**The outward shift of the neighbours and gap between filled and empty levels of point defects in crystals that contain sulfur as calculated**

The table below lists the outward shift of the neighbours and gap between filled and empty levels of 12 point defects in crystals that contain sulfur, as I calculated them with PBE in Quantum ESPRESSO 7.5.

| crystal | crystal structure | defect | mean outward shift of neighbours (Å) | gap between filled and empty levels (eV) |
|---|---|---|---|---|
| PbS | rock salt | Pb vacancy, cell of 31 atoms | 0.072 | 0.000 |
| Al2CS | R3m | Al vacancy (3-fold site), −2% biaxial strain in the (0001) plane, cell of 27 atoms | 0.240 | 0.000 |
| ZnCd4Te3S2 | R3m | S-on-Te antisite (next to 3 Cd and 1 Zn), cell of 30 atoms | -0.227 | 0.071 |
| ZnHgS2 | P3m1 | Hg-on-Zn antisite (site 2 of 3), cell of 36 atoms | 0.179 | 0.135 |
| Zn4CdTeS4 | R3m | Te-on-S antisite (site 4 of 4), cell of 30 atoms | 0.215 | 0.223 |
| BeSO4 | I-4 | Be vacancy, cell of 29 atoms | 0.051 | 0.265 |
| FeS2 | Pa-3 | Fe-on-S antisite, cell of 24 atoms | 0.009 | 0.491 |
| WS2 | – | S-on-W antisite, sheet, cell of 36 atoms | 0.064 | 0.498 |
| TiSn3S8 | R-3m | Sn vacancy, cell of 23 atoms | -0.149 | 0.770 |
| MgHgS2 | P3m1 | S vacancy (next to 3 Hg and 1 Mg), cell of 35 atoms | -0.133 | 1.279 |
| KS | P-62m | S vacancy (site 1 of 2), cell of 35 atoms | -0.894 | 1.494 |
| SiS2 | I-42d | S vacancy, cell of 23 atoms | -0.346 | 2.630 |

The outward shift of the neighbours of the Al vacancy in Al2CS, 0.240 Å, is the largest in the table, and that of the S vacancy in KS, -0.894 Å, is the smallest. As a rule, the outward shift of the neighbours falls as the gap between filled and empty levels rises in this table, though not in every case. I note the S-on-W antisite in WS2 and the S-on-Te antisite in ZnCd4Te3S2 as one departure from the rule. The gap between filled and empty levels of the S-on-W antisite in WS2 (0.498 eV) is larger than that of the S-on-Te antisite in ZnCd4Te3S2 (0.071 eV), and still its outward shift of the neighbours, 0.064 Å, is larger than -0.227 Å.